Longitudinal speed of sound, density of states near the Fermi level and Debye temperature of crystals that contain niobium

Below are 13 crystals that contain niobium with their longitudinal speed of sound, density of states near the Fermi level and Debye temperature, all computed with PBEsol using the unnamed plane-wave code.

| crystal | structure | longitudinal speed of sound (km/s) | DOS within 0.2 eV of the Fermi level (states/eV per atom) | elastic Debye temperature (K) |
|---|---|---|---|---|
| TaNbW2 | P4/mmm | 4.782 | 0.645 | 299.9 |
| NbRuMo2 | F-43m | 6.207 | 0.973 | 419.2 |
| NbMo3 | Fm-3m | 6.354 | 0.528 | 442.5 |
| Nb2Co3Mo | R-3m | 6.488 | 1.161 | 480.4 |
| HfNbN2 | Pmm2 | 6.923 | 0.533 | 598.1 |
| Ta3NbC4 | Cmmm | 7.025 | 0.331 | 619.0 |
| NbO2 | I4_1/amd | 7.547 | 0.248 | 610.8 |
| Ti2NbSi4Ge2 | C222 | 7.623 | 0.313 | 642.3 |
| BaNaNb2O6 | P4/mmm | 7.625 | 0.175 | 608.1 |
| TaNbVC3 | I4mm | 7.944 | 0.413 | 716.7 |
| TiNbAl6 | P4/mmm | 8.029 | 0.293 | 662.8 |
| NbO2 | rutile | 8.084 | 0.497 | 604.1 |
| TiNbSi4 | F222 | 8.325 | 0.255 | 698.0 |

The density of states near the Fermi level is highest for Nb2Co3Mo (1.161 states/eV per atom) and lowest for BaNaNb2O6 (0.175 states/eV per atom). A higher Debye temperature generally goes with a lower density of states near the Fermi level here, though not in every case. Not every pair fits. Although the Debye temperature of TaNbVC3 is higher than that of BaNaNb2O6 (716.7 K, 608.1 K), its density of states near the Fermi level, 0.413 states/eV per atom, is higher than the 0.175 states/eV per atom of BaNaNb2O6. Averaged over the 3 crystals that contain molybdenum, the density of states near the Fermi level is 0.887 states/eV per atom, against 0.370 states/eV per atom for the rest. Some of these crystals exist only on paper, and calculations of this kind do not show which of them can be made.